## Computed minimum direct gaps for crystals that contain copper

For 7 crystals that contain copper we calculated the minimum direct gaps with HSE06, using VASP. The results are collected in the table below. The crystal structures used in these calculations had previously been relaxed with PBEsol. The mean atomic mass given in the table is derived from the composition alone and is not a result of the calculations.

| crystal | structure | mean atomic mass (u) | minimum direct gap (eV) |
|---|---|---|---|
| NaLi2CuO2 | I4mm | 22.1 | 4.520 |
| LiCuO2 | C2/m | 25.6 | 2.754 |
| Ti2GaCuO6 | R3 | 32.5 | 2.131 |
| AlInCu2O4 | P2/m | 41.6 | 2.669 |
| AlInCu2O4 | C2/m | 41.6 | 2.702 |
| Cu2Se | R-3m | 68.7 | 1.758 |
| Cs2Cu2Br3Cl3 | Fmm2 | 73.9 | 0.266 |

Of the crystals considered, NaLi2CuO2 has the largest minimum direct gap, at 4.520 eV, whereas Cs2Cu2Br3Cl3, at 0.266 eV, has the smallest. In general, the minimum direct gap tends to be smaller where the mean atomic mass is higher. The comparison of AlInCu2O4 (C2/m) with Ti2GaCuO6 runs counter to this trend. Although AlInCu2O4 (C2/m) has the higher mean atomic mass of the two (41.6 u against 32.5 u), its minimum direct gap is larger (2.702 eV against 2.131 eV). Not all of the crystals listed need be obtainable in practice. Calculations such as these do not address that question, and some of the structures exist only on paper.